**Worked example: density, band gap, mean nearest-neighbour distance and density of states near the Fermi level of crystals of space group I4/mcm**

A table of 6 crystals of space group I4/mcm is given below, with the density, band gap, mean nearest-neighbour distance and density of states near the Fermi level of each. These quantities were computed with PBE, and SIESTA was used for the calculations.

<table>
<tr><th>crystal</th><th>density (g/cm³)</th><th>band gap (eV)</th><th>mean nearest-neighbour distance (Å)</th><th>DOS within 0.2 eV of the Fermi level (states/eV per atom)</th></tr>
<tr><td>PdPb2</td><td>11.68</td><td>0.00</td><td>3.01</td><td>0.514</td></tr>
<tr><td>AgAu2</td><td>14.59</td><td>0.00</td><td>2.75</td><td>0.293</td></tr>
<tr><td>CoSn2</td><td>8.83</td><td>0.00</td><td>2.74</td><td>0.544</td></tr>
<tr><td>Zn2Ag</td><td>7.68</td><td>0.00</td><td>2.62</td><td>0.302</td></tr>
<tr><td>AgAs2</td><td>6.96</td><td>0.00</td><td>2.59</td><td>0.387</td></tr>
<tr><td>Ni2B</td><td>8.01</td><td>0.00</td><td>2.14</td><td>0.635</td></tr>
</table>

The lowest density in this set, 6.96 g/cm³, belongs to AgAs2, and the highest density, 14.59 g/cm³, belongs to AgAu2. In general, the density tends to be higher where the mean nearest-neighbour distance is larger. This is a tendency, not a strict rule. Not all crystals follow the trend, as PdPb2 and AgAu2 show. The mean nearest-neighbour distance is larger for PdPb2 (3.01 Å versus 2.75 Å), but the density of PdPb2, 11.68 g/cm³, is lower than that of AgAu2, 14.59 g/cm³. Clearly different values of density are obtained for AgAu2 (14.59 g/cm³) and CoSn2 (8.83 g/cm³), even though their mean nearest-neighbour distance is nearly the same (2.75 Å and 2.74 Å).